**Computed band gap and effective electron mass for crystals that contain germanium**

The table lists the band gap and effective electron mass of 13 crystals that contain germanium, calculated with PBE+D3 in CP2K 2026.2. All structures used here had previously been relaxed with PBE.

```
crystal     structure  band gap (eV)  electron mass (mₑ)
Ge3Sn3N8           R3            0.5                0.14
Zn2GeSnN4          Pc            0.8                0.11
Ge2SnN4        P2_1/m            1.0                0.17
NaGe3P3        Pmc2_1            1.1                0.40
SiGe3Sn2N8         C2            1.2                0.18
SiGeSn2O8         I-4            1.3                0.19
In2Ge2O7         C2/m            1.7                0.22
Li4SiGeS6          Cm            2.3                0.90
SiGeSn2O8          P3            2.6                0.51
Ge2N2O         Cmc2_1            2.7                0.32
Si2GeSnO8          P3            2.9                0.57
GeO2           P6_222            3.0                0.38
SiGeN2O            Cm            3.4                0.46
```

Of the crystals listed, Li4SiGeS6 has the largest effective electron mass, at 0.90 mₑ, and Zn2GeSnN4 the smallest effective electron mass, at 0.11 mₑ. On the whole, the effective electron mass rises with the band gap, though not in every case. A counterexample is GeO2, whose band gap of 3.0 eV is larger than the 2.3 eV of Li4SiGeS6, while its effective electron mass, 0.38 mₑ, is smaller than the 0.90 mₑ found for Li4SiGeS6. Among the crystals, 6 contain nitrogen. Their mean effective electron mass is 0.23 mₑ, that of the others 0.45 mₑ.